**A table of formation energies for crystals of space group I-4m2 that contain lead**

Using CP2K 2026.2 with PBE, I calculated the formation energies of 8 crystals of space group I-4m2 that contain lead, and these are the values. I list the mean atomic mass for reference. It comes from the formula, not from the calculations.

```
crystal	formation energy (eV/atom)	mean atomic mass (u)
GePb	0.28	139.91
Si2Ge3Pb	0.17	80.21
Si3GePb4C8	0.84	67.61
Si4Ge5Pb	0.12	68.27
Ge4Pb	0.14	99.54
Sn4Pb	0.06	136.41
PbBi2Te2S2	-0.17	134.93
Si6PbC7	0.07	32.84
```

The formation energy and the mean atomic mass do not appear to be related in any clear way here. At the top of the range in formation energy is Si3GePb4C8 with 0.84 eV/atom, at the bottom PbBi2Te2S2 with -0.17 eV/atom.